Using the unnamed code with PBEsol, the band gaps were calculated for 6 crystals of space group Pm-3m that contain fluorine, and the results are gathered in the table. Only the mean atomic mass is not computed here. It is fixed by the formula of each crystal.

```
crystal  band gap (eV)  mean atomic mass (u)
RbHgF3             0.4                 68.61
CsHgF3             0.5                 78.10
KCaF3              6.3                 27.23
RbCdF3             3.0                 50.97
RbMnF3             1.4                 39.48
MnTlF3             2.3                 63.26
```

At one end of the range sits KCaF3, with a band gap of 6.3 eV. At the other end is RbHgF3, with 0.4 eV. Looking down the table, the crystals with a higher mean atomic mass mostly show a smaller band gap. CsHgF3 does not fit this tendency: its mean atomic mass is higher than that of RbHgF3 (78.10 u against 68.61 u), yet its band gap is larger (0.5 eV against 0.4 eV). With PBEsol, calculated band gaps tend to be smaller than those found by measurement.